### Calculated product of resistivity and mean free path and volume per atom for crystals of space group P-3m1

The values of product of resistivity and mean free path and volume per atom shown here for 9 crystals of space group P-3m1 were obtained from calculations with PBE, run in VASP.

| crystal | resistivity × mean free path (×10⁻¹⁶ Ω m²) | volume per atom (Å³) |
|---|---|---|
| Ga3Pt2 | 18.1 | 17.0 |
| ZrHf | 15.0 | 22.9 |
| LaZn2Al2 | 12.6 | 22.9 |
| CdAg | 10.4 | 19.8 |
| TaMoC2 | 9.1 | 11.1 |
| Al2CuRu3 | 7.7 | 13.4 |
| Nb2VCN2 | 6.9 | 10.3 |
| TiNb2CN2 | 6.7 | 10.6 |
| PdRu | 6.2 | 14.5 |

There is a general tendency for a larger product of resistivity and mean free path to go with a larger volume per atom. A departure from this pattern is seen for Ga3Pt2 and LaZn2Al2. Their products of resistivity and mean free path are 18.1 ×10⁻¹⁶ Ω m² and 12.6 ×10⁻¹⁶ Ω m², so Ga3Pt2 has the larger product of resistivity and mean free path, but the volumes per atom are 17.0 Å³ and 22.9 Å³, so the volume per atom of Ga3Pt2 is smaller. Of all the entries, Ga3Pt2 reaches the largest product of resistivity and mean free path and PdRu the smallest, with 18.1 ×10⁻¹⁶ Ω m² and 6.2 ×10⁻¹⁶ Ω m² respectively. Measured volumes are usually slightly smaller than those calculated with PBE, so the calculated densities tend to be slightly too low.